### Computed lattice parameter c, mean nearest-neighbour distance, density and maximum zone-centre phonon frequency without LO shift across crystals with the wurtzite structure

Here we look at 7 crystals with the wurtzite structure. Their lattice parameter c, mean nearest-neighbour distance, density and maximum zone-centre phonon frequency without LO shift were calculated in VASP 6.6.1 with RPBE+D3, and the table below shows the results.

```
crystal  c (Å)  mean nearest-neighbour distance (Å)  density (g/cm³)  max. phonon at Γ, no LO shift (cm⁻¹)
AlN       5.00                               1.8940              3.2                                   723
AlP       6.36                               2.3709              2.3                                   433
AlAs      6.62                               2.4671              3.6                                   361
CdS       6.76                               2.5507              4.7                                   284
CdSe      7.08                               2.6669              5.4                                   177
AlSb      7.20                               2.6824              4.1                                   320
CdTe      7.61                               2.8514              5.6                                   137
```

The maximum zone-centre phonon frequency without LO shift is highest for AlN, at 723 cm⁻¹, and lowest for CdTe, at 137 cm⁻¹. If you plot the density against the maximum zone-centre phonon frequency without LO shift, most points follow a falling trend, so a higher maximum zone-centre phonon frequency without LO shift usually means a lower density. Contrary to this tendency, AlN has a higher maximum zone-centre phonon frequency without LO shift than AlP (723 cm⁻¹ against 433 cm⁻¹), while its density is higher (3.2 g/cm³ against 2.3 g/cm³).